**Crystals of space group Pmm2 compared by density and mean nearest-neighbour distance**

For 16 crystals of space group Pmm2, we calculated the density and mean nearest-neighbour distance with PBEsol, using the unnamed plane-wave code, and collect the results here. No calculation is needed for the mean atomic mass, which the formula fixes.

| crystal | density (g/cm³) | mean nearest-neighbour distance (Å) | mean atomic mass (u) |
|---|---|---|---|
| GaAu6Sb | 15.86 | 2.831 | 171.7 |
| Ag3AuPb3Bi | 11.89 | 2.965 | 168.9 |
| Pb6Te3Se2S | 8.24 | 3.062 | 151.3 |
| Cs2Cd2Br3Cl3 | 4.55 | 2.854 | 83.7 |
| LaNbPb2S3O3 | 5.22 | 2.264 | 79.0 |
| Ge7Sn | 5.37 | 2.480 | 78.4 |
| Ba2MgInSi2 | 4.40 | 2.941 | 78.3 |
| Cd4SeS3 | 5.08 | 2.535 | 78.1 |
| WMoC2 | 12.33 | 2.183 | 76.0 |
| HfNb3Se5O3 | 6.43 | 2.204 | 75.0 |
| Hf3Nb5N8 | 10.70 | 2.199 | 69.5 |
| Cs2Ca2Br3Cl3 | 3.45 | 2.938 | 69.2 |
| ZrHf3O8 | 9.50 | 2.064 | 62.9 |
| Ti2Al3Ni | 4.48 | 2.680 | 39.2 |
| Ti4TeO7 | 4.37 | 1.948 | 35.9 |
| Si3GeO8 | 4.78 | 1.779 | 23.7 |

Crystals with a larger mean nearest-neighbour distance tend to have a higher mean atomic mass as well. Cs2Ca2Br3Cl3 runs against this trend: its mean nearest-neighbour distance is larger than that of LaNbPb2S3O3 (2.938 Å against 2.264 Å), yet its mean atomic mass, at 69.2 u, is lower than the 79.0 u of LaNbPb2S3O3. Compare Ag3AuPb3Bi and Ba2MgInSi2. Their mean nearest-neighbour distances are close, 2.965 Å and 2.941 Å, yet their mean atomic masses are 168.9 u and 78.3 u. The largest mean nearest-neighbour distance in the table belongs to Pb6Te3Se2S (3.062 Å), the smallest to Si3GeO8 (1.779 Å).